## Minimum optical phonon frequency and maximum zone-centre phonon frequency without LO shift of crystals of space group Imm2

7 crystals of space group Imm2 with their minimum optical phonon frequency and maximum zone-centre phonon frequency without LO shift, calculated with r2SCAN in VASP.

```
crystal   min. optical phonon at Γ (cm⁻¹)  max. phonon at Γ, no LO shift (cm⁻¹)
In3Sb2As                             43.2                                 209.2
AlGa2Sb3                             59.5                                 318.1
Ga3Sb2As                             64.5                                 254.3
Al3Sb2As                             71.3                                 345.9
Si2Sn                                75.6                                 470.0
Al3SbAs2                             81.6                                 354.9
Al2InP2N                            125.9                                 723.2
```

Al2InP2N tops the table in maximum zone-centre phonon frequency without LO shift with 723.2 cm⁻¹, and In3Sb2As comes last with 209.2 cm⁻¹. Mostly, a crystal with a higher maximum zone-centre phonon frequency without LO shift also has a higher minimum optical phonon frequency. For AlGa2Sb3 the maximum zone-centre phonon frequency without LO shift is higher than for Ga3Sb2As (318.1 cm⁻¹, 254.3 cm⁻¹), but the minimum optical phonon frequency is lower (59.5 cm⁻¹, 64.5 cm⁻¹). Crystals that contain arsenic (4 of them) average 291.1 cm⁻¹ in maximum zone-centre phonon frequency without LO shift, against 503.8 cm⁻¹ for the others.